Below are 8 crystals that contain lithium with their band gap and volume per atom, all calculated with PBEsol using VASP 6.6.1.

```
crystal    structure  band gap (eV)  volume per atom (Å³)
Li6H5F          C2/m           3.70                  7.95
Li3VO4          Pnma           3.90                 10.77
LiPd       CsCl type           0.00                 12.69
LiMnS2          C2/m           0.00                 14.59
Li2NbOsS6        R-3           0.00                 17.08
LiTi          P4/nmm           0.00                 18.01
Li6MgBr8       Fm-3m           4.68                 21.25
Li3TaSe3S        R3m           2.69                 29.19
```

Across this table, band gap and volume per atom vary without a clear connection. Li3TaSe3S has the largest volume per atom in the table, 29.19 Å³. Li6H5F has the smallest volume per atom, 7.95 Å³. Those that contain sulfur, 3 in all, average 20.29 Å³ in volume per atom. The remaining crystals average 14.13 Å³.